Computed Poisson's ratio, density, longitudinal speed of sound and elastic constant C13 for crystals that contain tungsten

The Poisson's ratio, density, longitudinal speed of sound and elastic constant C13 given here for 16 crystals that contain tungsten are results of PET-OMat-S calculations run in UPET.

\begin{tabular}{lrrrr}
\hline
crystal & Poisson's ratio & density (g/cm³) & longitudinal speed of sound (km/s) & C13 (GPa) \\
\hline
AlCu2W (P4/mmm) & 0.2929 & 10.5 & 5.2 & 146 \\
CoWGe (P-62m) & 0.3181 & 12.9 & 5.2 & 186 \\
AlWMo (I4mm) & 0.3158 & 10.8 & 5.2 & 150 \\
NbWSi2 (R-3m) & 0.3253 & 8.4 & 5.4 & 139 \\
W3MoN4 (P3m1) & 0.3765 & 12.3 & 5.7 & 197 \\
TaRh6W (P4/mmm) & 0.2612 & 14.0 & 5.7 & 191 \\
WMoC (P3m1) & 0.2858 & 12.8 & 6.0 & 199 \\
Ta2WMoP4 (P3m1) & 0.2361 & 10.4 & 6.1 & 143 \\
Ru3WSi2 (P4/mmm) & 0.2964 & 11.2 & 6.2 & 186 \\
HfTa4W2C7 (R3m) & 0.2522 & 14.4 & 6.2 & 210 \\
TaW3N4 (P-3m1) & 0.2561 & 15.6 & 6.3 & 170 \\
NbWMo2Si2C2 (P3m1) & 0.2906 & 8.8 & 6.7 & 171 \\
VWSi3Ge (P4mm) & 0.1968 & 7.9 & 6.8 & 89 \\
K2TiWO6 (P4/mmm) & 0.2181 & 5.3 & 7.5 & 71 \\
WMoO6 (P6/mmm) & 0.2309 & 5.1 & 7.7 & 27 \\
V5W2N7 (P-6m2) & 0.2345 & 9.3 & 8.3 & 171 \\
\hline
\end{tabular}

The highest elastic constant C13 in the table belongs to HfTa4W2C7, at 210 GPa, and the lowest to WMoO6, at 27 GPa. A higher density mostly goes with a higher elastic constant C13 in this table. An exception appears when TaW3N4 is compared with W3MoN4. With a density of 15.6 g/cm³ against 12.3 g/cm³, TaW3N4 has the higher density, while its elastic constant C13 (170 GPa) is lower than that of W3MoN4 (197 GPa). AlCu2W and NbWMo2Si2C2 also depart from the tendency. Although AlCu2W has the higher density of the two (10.5 g/cm³ against 8.8 g/cm³), its elastic constant C13 of 146 GPa is lower than the 171 GPa found for NbWMo2Si2C2. Averaged over the 3 crystals that contain carbon, the elastic constant C13 is 193 GPa. The remaining crystals average 144 GPa.

These results do not establish that every crystal listed can be synthesised. Some of the crystals are known only from calculations.